# Crystals of space group P3_121: volume per atom, band gap and density

I ran PBE+D3(BJ) calculations in CP2K for 6 crystals of space group P3_121, and the table collects their volume per atom, band gap and density. The mean atomic mass column comes from the chemical formula alone.

\begin{tabular}{lrrrr}
\hline
crystal & volume per atom (Å³) & mean atomic mass (u) & band gap (eV) & density (g/cm³) \\
\hline
Te & 32.68 & 128 & 0.0 & 6.5 \\
CdTe & 30.28 & 120 & 0.5 & 6.6 \\
SnO2 & 16.41 & 50 & 1.7 & 5.1 \\
SeS3 & 23.52 & 44 & 0.9 & 3.1 \\
GeO2 & 13.71 & 35 & 3.3 & 4.2 \\
S & 23.17 & 32 & 1.6 & 2.3 \\
\hline
\end{tabular}

The ranking by volume per atom is the exact reverse of the ranking by band gap, with no exceptions. Of all entries, GeO2 has the largest band gap, at 3.3 eV, and Te has the smallest, at 0.0 eV.